Using PBEsol in VASP, minimum direct gap, lattice parameter a and minimum optical phonon frequency were calculated for 14 crystals with the half-Heusler structure, and the table gives the results.

```
crystal,minimum direct gap (eV),a (Å),min. optical phonon at Γ (cm⁻¹)
NbFeAs,1.321,5.633,233.9
LiCdP,0.651,6.044,211.8
LiZnAs,0.675,5.883,183.2
SrICl,4.091,7.474,94.8
NbFeP,1.281,5.500,296.8
CdHF,2.128,5.299,229.5
TiNiGe,1.355,5.592,245.9
LaPtSb,0.281,6.763,92.5
NbCoSn,1.291,5.891,212.9
LuPdSb,0.714,6.436,142.3
CaMgGe,1.132,6.712,209.0
BaIBr,3.984,7.940,79.1
NbFeSb,1.230,5.889,211.4
HfAlAu,0.665,6.209,163.2
```

Across the table, the minimum direct gap and the minimum optical phonon frequency vary without a clear connection. The minimum direct gap is largest for SrICl (4.091 eV) and smallest for LaPtSb (0.281 eV).